Listed here are the maximum zone-centre phonon frequency without LO shift, formation energy, mean nearest-neighbour distance and minimum optical phonon frequency of 11 crystals that contain lead. All values were obtained from PBEsol calculations run in Quantum ESPRESSO.

```json
[
  {"crystal": "PtPbTeSe", "structure": "R3m", "max. phonon at Γ, no LO shift (cm⁻¹)": 181.49, "formation energy (eV/atom)": -0.2428, "mean nearest-neighbour distance (Å)": 2.759, "min. optical phonon at Γ (cm⁻¹)": 30.8},
  {"crystal": "LaAlPb", "structure": "I4_1md", "max. phonon at Γ, no LO shift (cm⁻¹)": 314.56, "formation energy (eV/atom)": -0.4039, "mean nearest-neighbour distance (Å)": 2.909, "min. optical phonon at Γ (cm⁻¹)": -83.3},
  {"crystal": "PbTiO3", "structure": "R3m", "max. phonon at Γ, no LO shift (cm⁻¹)": 567.91, "formation energy (eV/atom)": -2.4014, "mean nearest-neighbour distance (Å)": 1.991, "min. optical phonon at Γ (cm⁻¹)": 52.9},
  {"crystal": "GeSnPb2", "structure": "P-4m2", "max. phonon at Γ, no LO shift (cm⁻¹)": 172.63, "formation energy (eV/atom)": 0.2493, "mean nearest-neighbour distance (Å)": 2.795, "min. optical phonon at Γ (cm⁻¹)": 19.5},
  {"crystal": "BaHf2PbO6", "structure": "Pmm2", "max. phonon at Γ, no LO shift (cm⁻¹)": 732.94, "formation energy (eV/atom)": -3.0262, "mean nearest-neighbour distance (Å)": 2.183, "min. optical phonon at Γ (cm⁻¹)": 34.0},
  {"crystal": "CdPbTe2", "structure": "Pmn2_1", "max. phonon at Γ, no LO shift (cm⁻¹)": 120.05, "formation energy (eV/atom)": -0.2818, "mean nearest-neighbour distance (Å)": 3.023, "min. optical phonon at Γ (cm⁻¹)": 23.4},
  {"crystal": "Pb3SeS2", "structure": "I4/mmm", "max. phonon at Γ, no LO shift (cm⁻¹)": 185.29, "formation energy (eV/atom)": -0.5485, "mean nearest-neighbour distance (Å)": 2.944, "min. optical phonon at Γ (cm⁻¹)": 26.3},
  {"crystal": "CsPbBrCl2", "structure": "P4/mmm", "max. phonon at Γ, no LO shift (cm⁻¹)": 126.83, "formation energy (eV/atom)": -1.5034, "mean nearest-neighbour distance (Å)": 3.067, "min. optical phonon at Γ (cm⁻¹)": -40.2},
  {"crystal": "BaPb2As2", "structure": "P-3m1", "max. phonon at Γ, no LO shift (cm⁻¹)": 133.12, "formation energy (eV/atom)": -0.4229, "mean nearest-neighbour distance (Å)": 2.970, "min. optical phonon at Γ (cm⁻¹)": 50.4},
  {"crystal": "GePb2", "structure": "fluorite", "max. phonon at Γ, no LO shift (cm⁻¹)": 113.45, "formation energy (eV/atom)": 0.1410, "mean nearest-neighbour distance (Å)": 3.067, "min. optical phonon at Γ (cm⁻¹)": 73.9},
  {"crystal": "Pd3Pb", "structure": "Cu3Au type", "max. phonon at Γ, no LO shift (cm⁻¹)": 187.84, "formation energy (eV/atom)": -0.3104, "mean nearest-neighbour distance (Å)": 2.854, "min. optical phonon at Γ (cm⁻¹)": 97.0}
]
```

A higher maximum zone-centre phonon frequency without LO shift mostly goes together with a smaller mean nearest-neighbour distance in this table. An exception is found for LaAlPb and PtPbTeSe: LaAlPb has the higher maximum zone-centre phonon frequency without LO shift of the two (314.56 cm⁻¹ against 181.49 cm⁻¹), yet its mean nearest-neighbour distance is larger (2.909 Å against 2.759 Å). In the table above, imaginary phonon frequencies are listed as negative numbers. Where such a frequency appears, the structure is not stable in the form given. Calculations of this type do not establish that the crystals can be made, and a number of them exist only on paper.